**Density and volume per atom for elemental crystals**

For 6 elemental crystals, density and volume per atom were calculated with HSE03, using VASP 6.6.1.

| crystal | structure | density (g/cm³) | volume per atom (Å³) |
|---|---|---|---|
| Mg | hcp | 1.77 | 22.86 |
| Si | P6_3/mmc | 2.32 | 20.12 |
| Al | fcc | 2.72 | 16.45 |
| C | diamond | 3.57 | 5.58 |
| Ag | fcc | 9.92 | 18.05 |
| Pt | fcc | 21.57 | 15.02 |

Pt has the highest density in the table, 21.57 g/cm³, and Mg the lowest, 1.77 g/cm³. A smaller volume per atom is mostly found in crystals whose density is higher.

Compare Ag and Al: the density is higher for Ag (9.92 g/cm³, against 2.72 g/cm³), but the volume per atom is larger (18.05 Å³, against 16.45 Å³). The denser crystal is Ag, despite its larger volume per atom. Its mean atomic mass of 107.87 u, against 26.98 u for Al, outweighs the extra volume.